Crystals of space group I4/mmm compared by elastic constant C13, c-axis thermal expansion coefficient at 300 K and elastic constant C11

Here we have 7 crystals of space group I4/mmm, and for each one the elastic constant C13, c-axis thermal expansion coefficient at 300 K and elastic constant C11 were calculated with PET-OMAD-S, using UPET.

```
crystal  C13 (GPa)  c-axis thermal expansion coefficient at 300 K (×10⁻⁶/K)  C11 (GPa)
LaC2            16                                                     1.07        159
NbGa3           53                                                    18.03        205
VSi2            87                                                     9.76        255
ScAu2           92                                                    12.77        155
Al2GaN3        176                                                    10.68        556
NbW2           179                                                     4.52        374
WMo2           191                                                     5.46        435
```

There is a tendency here: where the elastic constant C11 is higher, the elastic constant C13 is usually higher too. An exception is NbGa3: its elastic constant C11 is higher than that of ScAu2 (205 GPa against 155 GPa), yet its elastic constant C13 is lower (53 GPa against 92 GPa).